# Crystals that contain molybdenum: bulk modulus, Poisson's ratio, shear modulus and density

Below are bulk modulus, Poisson's ratio, shear modulus and density for 10 crystals that contain molybdenum. The values were computed with PBE+D3(BJ), using the unnamed plane-wave code.

| crystal | bulk modulus (GPa) | Poisson's ratio | shear modulus (GPa) | density (g/cm³) |
|---|---|---|---|---|
| Ta2WMoO11 (R3m) | 50 | 0.2706 | 27.3 | 5.741 |
| Nb2Mo2O11 (R-3m) | 48 | 0.2587 | 27.4 | 3.910 |
| Ta2Mo2TeSe7 (P3m1) | 52 | 0.2488 | 31.6 | 8.100 |
| NbMoSe4 (Pmma) | 56 | 0.2471 | 33.9 | 6.892 |
| TaMoSe4 (P-6m2) | 53 | 0.2307 | 34.5 | 8.072 |
| Mo2Se3S (P-3m1) | 57 | 0.2030 | 42.1 | 6.679 |
| MoSeS (P-6m2) | 59 | 0.2017 | 43.7 | 6.206 |
| WMoSe2S2 (Pm) | 61 | 0.2087 | 43.9 | 7.469 |
| MoTeS (P6_3mc) | 59 | 0.1954 | 45.1 | 6.971 |
| WMoO4 (P-3m1) | 106 | 0.2681 | 58.2 | 8.285 |

As a tendency, shear modulus is higher in crystals whose bulk modulus is higher. One exception: Ta2WMoO11, with bulk modulus 50 GPa, has a shear modulus of 27.3 GPa, while Nb2Mo2O11, with bulk modulus 48 GPa, has 27.4 GPa. So Ta2WMoO11 has the higher bulk modulus but its shear modulus is lower. Mean bulk modulus: 72 GPa for the 3 crystals that contain tungsten, 55 GPa for the rest.